## Distance to the site's neighbours, change in volume per atom and substitution energy of nitrogen-doped crystals, calculated values

Calculations with PBE+D3(BJ) in the unnamed code supply the distance to the site's neighbours, change in volume per atom and substitution energy of the 11 nitrogen-doped crystals shown below.

```
crystal	crystal structure	defect	mean distance to neighbours (Å)	change in volume (%)	substitution energy (eV)
Mo2TeSe3	P3m1	N-doped, −1.5% biaxial strain in the (0001) plane, cell of 24 atoms	1.98	-0.3	1.228
TiReMo2S8	Pmm2	N-doped, cell of 24 atoms	1.98	-0.8	1.814
WMoS2O2	P-6m2	N-doped, cell of 24 atoms	1.97	-0.9	1.483
SnS2	CdI2 type	N-doped, +1.6% biaxial strain in the (0001) plane, cell of 27 atoms	2.22	-1.1	3.095
W2SeS3	P3m1	N-doped, cell of 24 atoms	2.02	-1.4	1.729
Pd2Te2SeS	P3m1	N-doped, cell of 36 atoms	2.22	-1.8	3.698
Pt2TeSe2S	Pm	N-doped, cell of 24 atoms	2.18	-1.8	3.461
BiSb3Te4S2	R3m	N-doped, cell of 30 atoms	2.28	-1.9	2.865
GaIn3Se3S	P3m1	N-doped, −3% biaxial strain in the (0001) plane, cell of 32 atoms	2.13	-2.4	2.798
HfS2	CdI2 type	N-doped, cell of 27 atoms	2.05	-2.4	1.666
TiSnSeS3	P3m1	N-doped, +1.6% biaxial strain in the (0001) plane, cell of 24 atoms	2.17	-2.9	2.797
```

Of the crystals in the table, N-doped Pd2Te2SeS has the highest substitution energy, at 3.698 eV, and N-doped Mo2TeSe3 the lowest, at 1.228 eV. A tendency is apparent: the substitution energy is mostly higher in those crystals where the distance to the site's neighbours is larger.

An exception is found in N-doped BiSb3Te4S2 and N-doped Pt2TeSe2S. The distance to the site's neighbours of N-doped BiSb3Te4S2 is larger (2.28 Å against 2.18 Å), but its substitution energy, at 2.865 eV, is lower than that of N-doped Pt2TeSe2S, at 3.461 eV. A further exception is found in N-doped HfS2 and N-doped TiReMo2S8: N-doped HfS2 has the larger distance to the site's neighbours (2.05 Å against 1.98 Å), yet its substitution energy (1.666 eV) is lower than that of N-doped TiReMo2S8 (1.814 eV). Averaged over the 3 crystals that contain molybdenum, the substitution energy amounts to 1.508 eV. For the others, the average is 2.764 eV.

All defects considered are neutral. Their energies are given for atoms exchanged with the pure elements.